Calculations with PBE in VASP were carried out for 11 crystals of space group I4/mmm, and the resulting density, density of states near the Fermi level and mean nearest-neighbour distance are collected in the table. The column with the mean atomic mass is derived from the formula, not from the calculated results. PBE usually gives volumes slightly larger than measured, and so densities slightly too low.

| crystal | density (g/cm³) | DOS within 0.2 eV of the Fermi level (states/eV per atom) | mean atomic mass (u) | mean nearest-neighbour distance (Å) |
|---|---|---|---|---|
| La2NiO4 | 7.05 | 0.292 | 57 | 2.1543 |
| CsO2 | 3.74 | 2.243 | 55 | 1.9009 |
| Zr2NbO6 | 6.23 | 0.548 | 41 | 2.1997 |
| LaRh2B2C | 8.01 | 0.379 | 63 | 1.9541 |
| LaIr2Si2 | 10.83 | 0.387 | 116 | 2.5869 |
| LaPt2Si2 | 10.49 | 0.601 | 117 | 2.6403 |
| Ti2WN3 | 9.06 | 0.524 | 54 | 2.1183 |
| SrHg2Si2 | 7.70 | 0.206 | 109 | 2.7517 |
| NiRu2Si6 | 5.44 | 0.447 | 48 | 2.4018 |
| GeBi4 | 10.18 | 0.591 | 182 | 3.2176 |
| PrRu2Si2 | 7.68 | 1.198 | 80 | 2.5555 |

Where a crystal has a larger mean nearest-neighbour distance than another, its mean atomic mass is in most cases higher as well. Exceptions exist, such as NiRu2Si6 compared with LaRh2B2C. The mean nearest-neighbour distance of NiRu2Si6 (2.4018 Å) is larger than that of LaRh2B2C (1.9541 Å), but its mean atomic mass (48 u) is lower than 63 u. The same is seen when Zr2NbO6 is compared with CsO2. Although the mean nearest-neighbour distance of Zr2NbO6 is larger (2.1997 Å vs. 1.9009 Å), the mean atomic mass of Zr2NbO6 is lower, at 41 u compared with 55 u for CsO2.